Elastic constant C13, longitudinal speed of sound, elastic constant C44 and elastic constant C33 of crystals that contain gallium

Each row of the table is one of 15 crystals that contain gallium, and the columns give the elastic constant C13, longitudinal speed of sound, elastic constant C44 and elastic constant C33. These numbers were not measured but calculated, with MACE-MPA-0+D3(BJ) in MACE.

```
crystal	structure	C13 (GPa)	longitudinal speed of sound (km/s)	C44 (GPa)	C33 (GPa)
AlGaIn3Sb5	R3m	28.50	3.70	16.57	89
Na2GaH4ClO4	P4/nmm	25.02	4.36	19.64	50
Al2Ga2InSb5	R3m	31.22	4.07	19.70	100
GaInCdSe4	I-4	30.28	3.39	25.80	52
GaP	wurtzite	45.04	5.82	33.54	196
GaAlP2	P3m1	48.80	6.82	35.14	193
GaAlSb2	P-4m2	47.32	4.35	36.42	78
GaIn3As2P2	P-4m2	56.26	4.47	37.12	96
GaBP2	P3m1	82.57	6.63	48.36	294
LuGaO3	R3c	97.74	5.40	67.48	187
ScGaO3	R32	120.25	7.62	73.31	270
Ce2AlGaO6	R-3	97.34	6.34	74.23	321
ScGaO3	R3c	109.85	7.51	75.59	242
ScGaO3	R-3	119.58	7.63	78.43	286
Y2AlGa2N5	R-3m	102.83	7.07	89.55	442
```

Comparing any two crystals in the table, the one with the higher elastic constant C13 will usually have the higher longitudinal speed of sound too. This is a general pattern rather than a rule without exceptions. We can see an exception when we compare LuGaO3 with GaAlP2. LuGaO3 has the higher elastic constant C13 (97.74 GPa against 48.80 GPa), and yet its longitudinal speed of sound of 5.40 km/s is lower than the 6.82 km/s of GaAlP2. We find another exception in Al2Ga2InSb5 and Na2GaH4ClO4. Although the elastic constant C13 is higher for Al2Ga2InSb5 (31.22 GPa) than for Na2GaH4ClO4 (25.02 GPa), the longitudinal speed of sound of Al2Ga2InSb5, 4.07 km/s, is lower than that of Na2GaH4ClO4, which is 4.36 km/s. Among these crystals, the longitudinal speed of sound is highest for ScGaO3 (R-3), where it reaches 7.63 km/s. It is lowest for GaInCdSe4, at 3.39 km/s. We can split the table into two groups. The 4 crystals that contain indium have an average longitudinal speed of sound of 3.91 km/s, and the other crystals average 6.32 km/s.